For 14 crystals that contain gallium we calculated the bulk modulus, density and shear modulus with MACE-MPA-0 in MACE 0.3.16, and the table collects the results. The mean atomic mass is just the formula's atomic masses averaged, so it is not an output of the calculations.

```
crystal,structure,bulk modulus (GPa),density (g/cm³),mean atomic mass (u),shear modulus (GPa)
TaVBe2Ga2,P-6m2,158.99,8.46,65,102
Gd3GaO6,R3,126.74,7.60,64,47
Al2GaBiO6,R3,162.33,6.75,43,80
Al2GaAg3O6,C2/m,150.44,6.35,45,64
Ga5InAs2N4,Cm,77.53,5.85,56,34
MgZnGa2In2O8,Pm,146.56,5.73,42,57
AlGaIn2SbAs3,R3m,51.20,4.94,84,22
AlGa2InSb3P,Pm,49.22,4.86,85,24
AlGa2As2N,Pm,71.20,4.86,55,33
Sc5Ga3O12,R3,167.64,4.63,31,75
GaInAg2S4,I-42m,54.95,4.63,66,18
Al4Ga4As5N3,Pm,72.58,4.60,50,31
Al2GaAs3,Cm,77.97,4.11,58,35
AlGaIn2P4,P-42m,80.89,3.95,56,38
```

If you sort by bulk modulus, the shear modulus tends to climb along with it. It is a tendency, not a strict rule. One pair that breaks the pattern is Sc5Ga3O12 and TaVBe2Ga2. The bulk modulus of Sc5Ga3O12 is 167.64 GPa and that of TaVBe2Ga2 is 158.99 GPa, yet the shear modulus of Sc5Ga3O12, 75 GPa, is lower than the 102 GPa of TaVBe2Ga2. A quick split helps here: the 5 crystals that contain oxygen come to 150.74 GPa in mean bulk modulus, the others to 77.17 GPa.